## Calculated densities for crystals that contain lithium

This log entry collects the densities of 11 crystals that contain lithium, calculated at the WC level in Quantum ESPRESSO. The column for mean atomic mass is fixed by each formula and was not calculated.

| crystal | structure | mean atomic mass (u) | density (g/cm³) |
|---|---|---|---|
| Li3Au | Cu3Au type | 54.4 | 5.91 |
| LiAgSnSbAs | Pmm2 | 86.0 | 5.80 |
| LiZnAgS2 | I-4m2 | 48.9 | 4.79 |
| KLiCdTe2 | I-4m2 | 82.7 | 4.55 |
| Li2VZnO4 | P-6m2 | 24.3 | 4.02 |
| LiSbF6 | Fm-3m | 30.3 | 3.25 |
| Li2Se | antifluorite | 31.0 | 2.93 |
| NaLiO | P4/nmm | 15.3 | 2.46 |
| LiBC | P6_3/mmc | 9.9 | 2.17 |
| LiMgP | half-Heusler | 20.7 | 1.91 |
| LiHS | Pmc2_1 | 13.3 | 1.45 |

Set side by side, density and mean atomic mass mostly move in the same direction, a higher density going with a higher mean atomic mass. An exception is Li2VZnO4 against Li2Se. Its density is higher (4.02 g/cm³ against 2.93 g/cm³), yet its mean atomic mass is lower (24.3 u against 31.0 u).

Li2Se is less dense than Li2VZnO4 even though its atoms are heavier. The reason is that they take up more room, 17.534 Å³ per atom against 10.028 Å³. With almost equal density, 5.91 g/cm³ for Li3Au and 5.80 g/cm³ for LiAgSnSbAs, the two still end up far apart in mean atomic mass, at 54.4 u and 86.0 u. Looking down the density column, the values run from 1.45 g/cm³ for LiHS to 5.91 g/cm³ for Li3Au.